Below are the density of states near the Fermi level, work function and net spin moment per atom of 8 films with (10-10) faces, all calculated with PBEsol using GPAW 26.7.0. The crystal structures used here had been relaxed beforehand with PBE.

```
crystal,crystal structure,film,DOS within 0.2 eV of the Fermi level (states/eV per atom),work function (eV),net moment per atom (μB)
FePt(10-10),R-3m,4.7 Å,0.9,5.02,1.72
Mn3Bi2P(10-10),–,"11 Å, P at the surface",0.5,4.65,1.79
MnSb(10-10),NiAs type,10.6 Å,0.6,4.60,1.67
MnBi(10-10),NiAs type,14.9 Å,0.5,4.32,1.79
CoCu(10-10),NiAs type,6.5 Å,1.1,4.21,0.84
AlCo(10-10),R-3m,5.5 Å,0.9,4.16,0.43
Co(10-10),hcp,8.6 Å,1.0,3.84,1.68
Ta4V2C3(10-10),–,"8 Å, V at the surface",0.7,3.44,0.33
```

- Crystals with a larger net spin moment per atom mostly have a larger work function as well.
- An exception to this is Co(10-10). Its net spin moment per atom (1.68 μB) is larger than that of CoCu(10-10) (0.84 μB), yet its work function (3.84 eV) is smaller than the 4.21 eV of CoCu(10-10).
- The mean net spin moment per atom is 1.75 μB for the 3 crystals that contain manganese and 1.00 μB for all other crystals in the table.